Change in volume per atom and maximum gap near the Fermi level across point defects in crystals that contain zinc, as calculated

For 10 point defects in crystals that contain zinc, the change in volume per atom and maximum gap near the Fermi level were calculated with r2SCAN+D3(BJ)-ATM in the unnamed plane-wave code, and the table gathers the results.

```
crystal,crystal structure,defect,change in volume (%),max. gap near the Fermi level (eV)
Mg2Zn2Hg3Te7,Cm,"Al-doped, cell of 28 atoms",1.464,0.89
ZnCu2GeS4,Pmn2_1,"Ga-doped, cell of 32 atoms",0.061,1.04
ZnS,P6_3mc,"C-doped, cell of 48 atoms",-1.412,1.14
ZnCdTe2,R3m,"Sb-doped, cell of 28 atoms",1.586,1.17
MgZn2O3,Pmm2,12.5% Ag,2.509,1.32
ZnTe,zinc blende,"C-doped, cell of 32 atoms",-1.596,1.57
ZnGeO3,R3c,"In-doped, cell of 40 atoms",3.416,2.12
InGaZnO4,R3m,"H-doped, cell of 28 atoms",1.208,2.35
MgZnO2,Pmc2_1,"Y-doped, cell of 32 atoms",3.664,2.62
ZnGa2O4,spinel,"B-doped, cell of 56 atoms",-1.247,3.17
```

Al-doped Mg2Zn2Hg3Te7 has the smallest maximum gap near the Fermi level in the set, 0.89 eV, while that of B-doped ZnGa2O4 is the largest, at 3.17 eV. There is no obvious trend linking maximum gap near the Fermi level to change in volume per atom among these crystals. Splitting the table helps: the 5 entries that contain oxygen average 2.32 eV in maximum gap near the Fermi level, the remaining ones 1.16 eV.